This entry gives the calculated band gap and formation energy for 7 crystals of space group Cm, obtained with PBE in GPAW. Unlike the other columns, the mean atomic mass follows directly from the formula, not from the calculations.

| crystal | band gap (eV) | mean atomic mass (u) | formation energy (eV/atom) |
|---|---|---|---|
| Cs4TeSe5 | 0.8 | 105.41 | -0.85 |
| MgZn5Se6 | 1.3 | 68.75 | -0.79 |
| Ti3Mo5CN7 | 0.0 | 45.84 | -0.76 |
| Al2In4As3N3 | 0.0 | 65.00 | -0.20 |
| Li3Cd3Ag6Sn4 | 0.0 | 92.51 | -0.14 |
| Si11C | 0.0 | 26.75 | 0.13 |
| Si4Ge2Sn3C3 | 0.0 | 54.15 | 0.46 |

The formation energy ranges from -0.85 eV/atom for Cs4TeSe5 to 0.46 eV/atom for Si4Ge2Sn3C3. As a rule, the band gap is smaller where the formation energy is higher, with some exceptions.

One exception involves MgZn5Se6 and Cs4TeSe5. The formation energy of MgZn5Se6 (-0.79 eV/atom) exceeds that of Cs4TeSe5 (-0.85 eV/atom), while its band gap (1.3 eV) is larger than that of Cs4TeSe5 (0.8 eV). The 3 crystals that contain carbon have a mean formation energy of -0.06 eV/atom, the others a mean of -0.49 eV/atom. PBE usually gives band gaps smaller than the measured values.